The table lists 9 crystals of three elements together with their density, mean nearest-neighbour distance and formation energy. All values were calculated with PBEsol in GPAW.

\begin{tabular}{lrrr}
\hline
crystal & density (g/cm³) & mean nearest-neighbour distance (Å) & formation energy (eV/atom) \\
\hline
In3Ag5Sb4 (Pmm2) & 8.40 & 2.94 & 0.07 \\
Hf3NbAl12 (Im-3m) & 6.00 & 2.85 & -0.35 \\
In2CuSn (P2\_1/m) & 7.91 & 2.75 & -0.01 \\
CuPdSb2 (P-3m1) & 8.76 & 2.67 & -0.25 \\
CoCuSn2 (P-3m1) & 8.66 & 2.55 & -0.08 \\
CeRu2Si2 (I4/mmm) & 7.97 & 2.53 & -0.86 \\
CoW4P (P4/mcc) & 16.55 & 2.48 & -0.18 \\
ZnCuSe2 (R3m) & 5.66 & 2.38 & -0.36 \\
Ti3SiO8 (Cmmm) & 4.25 & 1.86 & -2.96 \\
\hline
\end{tabular}

On the whole, a higher formation energy goes with a larger mean nearest-neighbour distance in this table. A few crystals may not follow this. CoCuSn2 and Hf3NbAl12 go against this tendency. CoCuSn2 has the higher formation energy of the two (−0.08 eV/atom and −0.35 eV/atom), but its mean nearest-neighbour distance of 2.55 Å is smaller than that of Hf3NbAl12, which is 2.85 Å. Of all the crystals here, In3Ag5Sb4 has the largest mean nearest-neighbour distance, with 2.94 Å. The smallest mean nearest-neighbour distance is found for Ti3SiO8, with 1.86 Å.